I calculated the shear modulus, band gap and longitudinal speed of sound for 8 crystals that contain chlorine with RPBE, using SIESTA 5.4.2, and put the results in the table below. Band gaps calculated with RPBE are usually smaller than measured ones.

| crystal | shear modulus (GPa) | band gap (eV) | longitudinal speed of sound (km/s) |
|---|---|---|---|
| TiNbCl6 (Fm-3m) | 25.74 | 0.0 | 5.720 |
| HfNbCl6 (Fm-3m) | 25.39 | 0.0 | 5.075 |
| CsCdCl3 (cubic perovskite) | 13.20 | 1.8 | 3.512 |
| Cs2NaLaCl6 (Fm-3m) | 8.63 | 4.5 | 3.179 |
| Cs2LiLaCl6 (Fm-3m) | 8.26 | 4.4 | 3.100 |
| Cs2LaAgCl6 (Fm-3m) | 6.11 | 3.6 | 2.933 |
| PdPtCl8 (Imm2) | 8.21 | 0.0 | 2.910 |
| CsRbPtCl6 (F-43m) | 5.97 | 1.9 | 2.381 |

TiNbCl6 has the highest longitudinal speed of sound in the table (5.720 km/s), and CsRbPtCl6 has the lowest longitudinal speed of sound (2.381 km/s). There is a general tendency for the shear modulus to be higher where the longitudinal speed of sound is higher, with some exceptions. Cs2LaAgCl6 doesn't fit that tendency. Its longitudinal speed of sound is higher than that of PdPtCl8 (2.933 km/s against 2.910 km/s), yet its shear modulus is lower (6.11 GPa against 8.21 GPa). The mean longitudinal speed of sound is 3.021 km/s among the 5 crystals that contain caesium and 4.568 km/s among the remaining ones.